### Shear modulus and volume per atom across crystals that contain germanium

Here 16 crystals that contain germanium appear with their shear modulus and volume per atom, each computed with MACE-MPA-0 using MACE. We cannot tell from such calculations whether each of these crystals can be made, and some exist only on paper.

\begin{tabular}{lrr}
\hline
crystal & shear modulus (GPa) & volume per atom (Å³) \\
\hline
Si3GeO8 (Cmmm) & 182.62 & 8.49 \\
W5Si6Ge4 (Cm) & 169.10 & 14.20 \\
Hf5GeN8 (F-43m) & 94.96 & 12.74 \\
MgSc2GeO6 (P2\_1/c) & 86.47 & 10.34 \\
Ti3Co3SiGe2 (P-62c) & 73.48 & 13.54 \\
TiNbSiGeO8 (I-4m2) & 73.11 & 10.86 \\
ZrGeO4 (P4/nbm) & 70.91 & 10.74 \\
Co3PdGe4 (C2/m) & 62.42 & 13.91 \\
NiIrGe2 (Pmn2\_1) & 61.15 & 14.92 \\
NiPt5SiGe3 (Amm2) & 53.67 & 15.66 \\
ZnCdGe4O10 (Amm2) & 50.89 & 11.81 \\
CoPtSiGe (P2\_1) & 35.56 & 14.04 \\
CoNiRuGe6 (C2/m) & 32.46 & 16.08 \\
Ca3GeS (Imma) & 13.05 & 28.76 \\
GeBiSbTe4 (C2/m) & 10.34 & 31.29 \\
ZnCdGe2O4 (Cm) & 9.59 & 16.06 \\
\hline
\end{tabular}

The shear modulus ranges from 9.59 GPa for ZnCdGe2O4 to 182.62 GPa for Si3GeO8. In most pairs of crystals, the one with the larger volume per atom has the lower shear modulus. Compare W5Si6Ge4 with ZrGeO4: W5Si6Ge4 has the larger volume per atom (14.20 Å³ versus 10.74 Å³) but the higher shear modulus (169.10 GPa versus 70.91 GPa). W5Si6Ge4 and CoPtSiGe match closely in volume per atom, 14.20 Å³ against 14.04 Å³, but not in shear modulus, 169.10 GPa against 35.56 GPa. Of the crystals, 6 contain silicon. Their mean shear modulus is 97.92 GPa, compared with 49.22 GPa for the rest.